### Computed Poisson's ratio, Young's modulus and density of states near the Fermi level of crystals of two elements

All values in the table come from PBE+D3(BJ) calculations in VASP 6.6.1, and they cover the Poisson's ratio, Young's modulus and density of states near the Fermi level of 9 crystals of two elements.

| crystal | structure | Poisson's ratio | Young's modulus (GPa) | DOS within 0.2 eV of the Fermi level (states/eV per atom) |
|---|---|---|---|---|
| InN | rock salt | 0.2485 | 257.69 | 0.011 |
| LuH2 | fluorite | 0.2287 | 158.04 | 0.192 |
| PtSe2 | CdI2 type | 0.2421 | 108.73 | 0.245 |
| TaSe2 | CdI2 type | 0.2013 | 87.19 | 0.484 |
| LaH2 | fluorite | 0.2824 | 85.71 | 0.318 |
| SnO | P4/nmm | 0.2419 | 65.44 | 0.036 |
| NbS2 | P6_3/mmc | 0.3190 | 61.65 | 0.865 |
| La3In | Cu3Au type | 0.2837 | 54.19 | 1.325 |
| BiTe | NiAs type | 0.4122 | 25.96 | 0.604 |

On the whole, the Young's modulus falls as the density of states near the Fermi level rises in this table. PtSe2 doesn't follow this. Its density of states near the Fermi level is higher than that of SnO (0.245 states/eV per atom against 0.036 states/eV per atom), yet its Young's modulus, 108.73 GPa, is higher than the 65.44 GPa of SnO.